# Volume per atom and density of crystals of space group P321 from calculation

We calculated the volume per atom and density of 9 crystals of space group P321 with PBE, using VASP 6.6.1, and collect the results in the table below. The mean atomic mass is included for reference and is fixed by the formula, independent of the calculations.

| crystal | volume per atom (Å³) | density (g/cm³) | mean atomic mass (u) |
|---|---|---|---|
| Li3H2 | 10.3 | 0.7 | 4.6 |
| Be3H2 | 10.0 | 1.0 | 5.8 |
| Na2C3 | 25.7 | 1.1 | 16.4 |
| CaH12Cl2O6 | 10.3 | 1.7 | 10.4 |
| Al3Si2I | 35.0 | 2.1 | 44.0 |
| Br | 40.2 | 3.3 | 79.9 |
| Be5Te | 12.1 | 4.0 | 28.8 |
| Y2AlN3 | 14.4 | 4.7 | 41.1 |
| Ba3TaGa3Si2O14 | 14.6 | 5.4 | 47.1 |

Among the crystals considered, Br has the largest volume per atom (40.2 Å³), whereas Be3H2 has the smallest volume per atom (10.0 Å³). A higher mean atomic mass is, for most of the crystals, accompanied by a larger volume per atom.

For Y2AlN3 and Na2C3 the trend is reversed: Y2AlN3 has the higher mean atomic mass of the two (41.1 u against 16.4 u), while its volume per atom is smaller (14.4 Å³ against 25.7 Å³). The mean volume per atom is 10.2 Å³ among the 3 crystals that contain hydrogen and 23.7 Å³ among the remaining ones.